The 13 crystals that contain selenium in the following table are characterised by their Poisson's ratio, maximum zone-centre phonon frequency without LO shift and Debye temperature, each value being the result of a calculation with SevenNet-l3i5 in SevenNet.

| crystal | Poisson's ratio | max. phonon at Γ, no LO shift (cm⁻¹) | elastic Debye temperature (K) |
|---|---|---|---|
| TiPbSeO2 (P4/mmm) | 0.2855 | 352.7 | 342.5 |
| Pb4SeS3 (C2/m) | 0.2965 | 206.2 | 195.5 |
| Li2ZnGeSe2S2 (Fmm2) | 0.3153 | 375.9 | 254.2 |
| NbSeF2 (P4/mmm) | 0.3202 | 474.5 | 376.2 |
| Sn5SeS4 (C2/m) | 0.3270 | 193.4 | 232.4 |
| ZnHgTeSe (Pmm2) | 0.3397 | 175.0 | 162.7 |
| Zn3TeSeS (P3m1) | 0.3445 | 295.3 | 221.8 |
| MgHg3Se2S2 (R3m) | 0.3572 | 276.4 | 165.7 |
| MgCd5Se3S3 (P3m1) | 0.3573 | 285.0 | 202.8 |
| Mg2Se3C2O3 (C2) | 0.3579 | 1653.0 | 206.8 |
| Hg4TeSe3 (P3m1) | 0.3744 | 160.7 | 125.8 |
| Ag3Bi2SbSe6 (P-3m1) | 0.3749 | 161.2 | 164.9 |
| Mg3PbTe2Se2 (Pm) | 0.4111 | 273.7 | 121.5 |

Among these crystals the maximum zone-centre phonon frequency without LO shift is highest for Mg2Se3C2O3, at 1653.0 cm⁻¹, and lowest for Hg4TeSe3, at 160.7 cm⁻¹. The maximum zone-centre phonon frequency without LO shift broadly follows the Debye temperature, so that crystals whose Debye temperature is higher tend to have a maximum zone-centre phonon frequency without LO shift that is higher too. A departure from this tendency is seen for TiPbSeO2 and Mg2Se3C2O3. Of the two, TiPbSeO2 has the higher Debye temperature, 342.5 K compared with 206.8 K, whereas its maximum zone-centre phonon frequency without LO shift, 352.7 cm⁻¹, is lower than the 1653.0 cm⁻¹ of Mg2Se3C2O3.

A calculation of this kind cannot decide whether a crystal can be made, and some of the crystals here exist only on paper.